## Maximum atomic spin moment and maximum gap near the Fermi level calculated for point defects in crystals that contain niobium

The table lists the maximum atomic spin moment and maximum gap near the Fermi level of 7 point defects in crystals that contain niobium, as calculated with LAK in VASP 6.6.1. Structural relaxation was carried out in advance with PBE.

```
crystal     crystal structure                                             defect  max. spin moment of an atom (μB)  max. gap near the Fermi level (eV)
LaNbO4                 I4_1/a                         Sn-doped, cell of 24 atoms                               0.1                                4.52
Li2TaNbO6                  R3                       Ta vacancy, cell of 39 atoms                               0.9                                1.89
Lu2TaNbO8                  P2  Ta-on-Lu antisite (site 1 of 2), cell of 24 atoms                               0.6                                3.42
Ba2LuNbO6               Fm-3m                       Ba vacancy, cell of 29 atoms                               0.2                                3.46
TaNbO5                     Pm                       Ta vacancy, cell of 27 atoms                               0.9                                0.86
NbSbO5                     Cc                       Nb vacancy, cell of 27 atoms                               1.3                                1.46
LiTaNbAgO6                 C2                  Nb interstitial, cell of 31 atoms                               0.6                                1.27
```

Of all entries, the maximum gap near the Fermi level is largest for Sn-doped LaNbO4 (4.52 eV) and smallest for the Ta vacancy in TaNbO5 (0.86 eV). Where the maximum gap near the Fermi level is larger, the maximum atomic spin moment is, as a rule, smaller. This tendency is not followed by the Ta vacancy in Li2TaNbO6 and the Nb interstitial in LiTaNbAgO6. Although the Ta vacancy in Li2TaNbO6 has the larger maximum gap near the Fermi level (1.89 eV against 1.27 eV), its maximum atomic spin moment is larger (0.9 μB against 0.6 μB).